### A survey of density and volume per atom in crystals that contain gallium

Here we compare 17 crystals that contain gallium in terms of their density and volume per atom. The values were computed with WC, using Quantum ESPRESSO 7.5.

```
crystal            structure  density (g/cm³)  volume per atom (Å³)
AlGaBi2                P-4m2              6.7                  31.8
AlGaSbAs                P3m1              4.7                  25.9
AlGa2SbAs2              P3m1              4.9                  24.8
AlGa3SbAs3              P3m1              5.0                  24.3
GaAs             zinc blende              5.3                  22.7
Ga3AsP2                I-4m2              4.6                  21.0
GaAs               rock salt              6.4                  18.8
GaAlAs2               P4/mmm              5.5                  18.5
Ga3P2N                 I-4m2              4.7                  16.9
ScGa3             Cu3Au type              6.3                  16.7
Sc3GaO                 Pm-3m              4.6                  15.9
NbGa3                 I4/mmm              8.1                  15.5
AlGaPN                  P3m1              3.9                  15.1
Ga2SeO2               I4/mmm              6.3                  13.3
GaInCu2O4               P2/m              6.4                  12.2
AlGaCu2O4              P-3m1              5.7                  10.5
AlGaO3      cubic perovskite              5.0                   9.7
```

The volume per atom does not follow the density in any recognisable way across this set. Density is the mean atomic mass divided by the volume per atom. With the mass in u and the volume in Å³, multiplying by 1.6605 gives the density in g/cm³. A useful split is between the 3 crystals that contain phosphorus and the others. The mean density is 4.4 g/cm³ for the former and 5.8 g/cm³ for the latter. The density is highest for NbGa3 (8.1 g/cm³) and lowest for AlGaPN (3.9 g/cm³).